Density of states near the Fermi level, mean nearest-neighbour distance, formation energy and Fermi velocity of crystals of space group P4mm

This entry covers 6 crystals of space group P4mm. Their density of states near the Fermi level, mean nearest-neighbour distance, formation energy and Fermi velocity come from AM05 calculations run in SIESTA.

```
crystal   DOS within 0.2 eV of the Fermi level (states/eV per atom)  mean nearest-neighbour distance (Å)  formation energy (eV/atom)  mean Fermi velocity (×10⁵ m/s)
Ti2CoCu                                                        1.10                               2.5159                      -0.131                             1.9
Ti2CuRu                                                        0.92                               2.5634                      -0.186                             2.7
Ti2AlCu                                                        0.77                               2.6483                      -0.232                             2.6
NbAlNiRu                                                       0.87                               2.5667                      -0.397                             3.3
TaAlNiRu                                                       0.83                               2.5757                      -0.438                             3.4
TiAlNiRu                                                       0.38                               2.5557                      -0.652                             3.7
```

The formation energy ranges from -0.652 eV/atom for TiAlNiRu up to -0.131 eV/atom for Ti2CoCu. In general, where the formation energy is higher, the Fermi velocity is lower, with some exceptions. Ti2CuRu and Ti2AlCu go against this: Ti2CuRu has a formation energy of -0.186 eV/atom and Ti2AlCu one of -0.232 eV/atom, but the Fermi velocity is 2.7 ×10⁵ m/s for Ti2CuRu and 2.6 ×10⁵ m/s for Ti2AlCu, so that of Ti2CuRu is higher. The 3 crystals that contain nickel have a mean formation energy of -0.496 eV/atom, the others one of -0.183 eV/atom.

Keep in mind that these calculations say nothing about whether each crystal can be made. Some are known only from calculations.